## Net spin moment per atom and band gap of crystals of space group C2/m

The net spin moment per atom and band gap shown below for 8 crystals of space group C2/m were calculated with LDA, with every run done in CP2K. All calculations start from structures previously relaxed with PBEsol.

```
crystal     net moment per atom (μB)  band gap (eV)
NaCrO2                         0.000            1.4
MnCrB8                         0.049            0.0
MnFe2                          0.000            0.0
Mn2SeS                         0.000            0.4
Fe2Co4Ni                       1.772            0.0
CuCrO2                         0.000            1.1
CrAgO2                         0.000            0.7
Mn2ZnNi4Ge                     1.016            0.0
```

Sorting the table by band gap shows the net spin moment per atom mostly decreasing as the band gap increases.